# Elemental crystals compared by density and maximum zone-centre phonon frequency without LO shift

Listed are 10 elemental crystals together with their density and maximum zone-centre phonon frequency without LO shift. The values were calculated in tblite with GFN1-xTB.

| crystal | structure | density (g/cm³) | max. phonon at Γ, no LO shift (cm⁻¹) |
|---|---|---|---|
| C | Fmmm | 2.32 | 1502 |
| C | diamond | 3.58 | 1320 |
| C | R-3 | 3.68 | 1284 |
| Ti | hcp | 4.34 | 307 |
| Ti | P6/mmm | 4.37 | 279 |
| Ge | C2/m | 4.79 | 246 |
| Ge | diamond | 4.95 | 228 |
| Sn | P6_3/mmc | 5.72 | 221 |
| Pd | P6_3/mmc | 11.13 | 188 |
| Pd | hcp | 11.13 | 181 |

Taken as a whole, the data suggest that a higher maximum zone-centre phonon frequency without LO shift is usually accompanied by a lower density. The 3 crystals that contain carbon have a mean density of 3.19 g/cm³, against 6.63 g/cm³ for the remaining entries.